This table covers formation energy, volume per atom and net spin moment per atom for 10 crystals that contain aluminium. The numbers come from calculations. They were run in VASP with PBE.

| crystal | structure | formation energy (eV/atom) | volume per atom (Å³) | net moment per atom (μB) |
|---|---|---|---|---|
| La7Mn2Al | P4/mbm | 0.077 | 30.6 | 0.45 |
| Ca3V6AlCu2 | C2/m | 0.343 | 18.4 | 0.00 |
| Y3Al4Ga4Fe3 | Immm | -0.454 | 17.6 | 0.00 |
| TiTaAl4 | F222 | -0.133 | 16.8 | 0.07 |
| LuAlCo | Amm2 | -0.425 | 16.7 | 0.09 |
| YCr4Al8 | I4/mmm | -0.216 | 15.5 | 0.00 |
| CrAl12Fe | Amm2 | -0.147 | 15.4 | 0.00 |
| MgAl5FeNi3 | P3m1 | -0.394 | 14.4 | 0.12 |
| ZrMn6Al6 | Immm | -0.267 | 14.0 | 0.00 |
| Al2FeCo3 | P-3m1 | -0.431 | 11.6 | 0.83 |

There is no clear trend between the formation energy and the net spin moment per atom. High and low values are mixed. Compare LuAlCo with Al2FeCo3. The formation energy is almost equal, -0.425 eV/atom against -0.431 eV/atom. The net spin moment per atom is not: 0.09 μB against 0.83 μB.